# Band gap and density of crystals that contain tellurium

The band gap and density of 17 crystals that contain tellurium are given below. Each value is a calculated result. The calculations used PBE in VASP 6.6.1.

| crystal | band gap (eV) | density (g/cm³) |
|---|---|---|
| Ge2TeS3 (C2) | 1.58 | 3.56 |
| CdHgTeS (Pmm2) | 0.00 | 6.29 |
| Sc2Ge2Te4S (Cm) | 0.61 | 5.17 |
| Zn2Be2TeSe3 (Pmm2) | 1.50 | 4.91 |
| SnPb4Te4Se (Imm2) | 0.45 | 7.52 |
| ScInTe3 (Cc) | 1.11 | 4.84 |
| GaSbTe3 (Cc) | 0.65 | 5.30 |
| Mg2Zn2TeSe2S (P-42_1m) | 1.72 | 4.01 |
| In2CdTe2Se2 (Fmm2) | 0.30 | 5.31 |
| HfSiTe (P4/nmm) | 0.00 | 8.02 |
| Cs2Te (antifluorite) | 1.83 | 3.57 |
| Ru2Sb2TeS (P2_1) | 0.70 | 8.06 |
| Cd4TeS3 (Amm2) | 0.23 | 4.91 |
| Hg2TeSe (P3m1) | 0.00 | 7.45 |
| Hf2Sn2TeSe4S3 (P1) | 0.78 | 4.54 |
| Zn3CdTe2Se2 (P-4m2) | 0.69 | 5.35 |
| Na2Au2TeSe (Amm2) | 0.00 | 6.83 |

The density ranges from 3.56 g/cm³ to 8.06 g/cm³. The low end is Ge2TeS3. The high end is Ru2Sb2TeS. Crystals with a larger band gap mostly have a lower density. This is a tendency, not a strict rule. Compare Ru2Sb2TeS with Cd4TeS3. The band gap is larger for Ru2Sb2TeS, at 0.70 eV against 0.23 eV. The density of Ru2Sb2TeS, 8.06 g/cm³, is nevertheless higher than that of Cd4TeS3, 4.91 g/cm³. Compare also SnPb4Te4Se with CdHgTeS. The band gap is larger for SnPb4Te4Se, at 0.45 eV against 0.00 eV. The density does not follow. For SnPb4Te4Se it is 7.52 g/cm³, and for CdHgTeS it is 6.29 g/cm³, so it is higher for SnPb4Te4Se. Ru2Sb2TeS has a band gap of 0.70 eV, and Zn3CdTe2Se2 one of 0.69 eV. These are nearly equal. The density is 8.06 g/cm³ for Ru2Sb2TeS but 5.35 g/cm³ for Zn3CdTe2Se2.